The minimum direct gaps of crystals of two elements from calculation

For 17 crystals of two elements, the minimum direct gaps given below were calculated with PBE in CP2K 2026.2. All structures were first relaxed with PBE+D3(BJ) and then used for these calculations. Unlike the other columns, the mean atomic mass comes from the formula, not from the calculations.

```
crystal  structure  mean atomic mass (u)  minimum direct gap (eV)
ZrO2     CdI2 type                 41.07                    4.419
Ta2O5       P2_1/m                 63.13                    3.228
Nb2O5         C2/m                 37.97                    2.932
Nb2O5         C2/c                 37.97                    2.793
TiCl4         P2/c                 37.93                    2.383
SnCl4         P2/c                 52.10                    2.108
NbCl5       P2_1/c                 45.03                    2.079
CrO3          Ama2                 25.00                    1.986
HfS2     CdI2 type                 80.87                    1.856
WO3           Cmcm                 57.96                    1.762
NbCl5         I4/m                 45.03                    1.679
WSe2      P6_3/mmc                113.93                    1.571
MoSe2     P6_3/mmc                 84.63                    1.475
SnS2        P6_3mc                 60.94                    1.454
Ta2Se5        Pmmn                108.11                    0.811
HfS2          Pa-3                 80.87                    0.649
ReCl4         P2/c                 65.60                    0.351
```

The smallest minimum direct gap, 0.351 eV, belongs to ReCl4, and the largest, 4.419 eV, to ZrO2. Crystals with a larger minimum direct gap tend to have a lower mean atomic mass. One departure from this trend concerns Ta2O5 and CrO3. Although the minimum direct gap of Ta2O5 is larger (3.228 eV versus 1.986 eV), its mean atomic mass is higher (63.13 u versus 25.00 u). Crystals that contain oxygen, 6 in number, average 2.853 eV in minimum direct gap, while the remainder average 1.492 eV.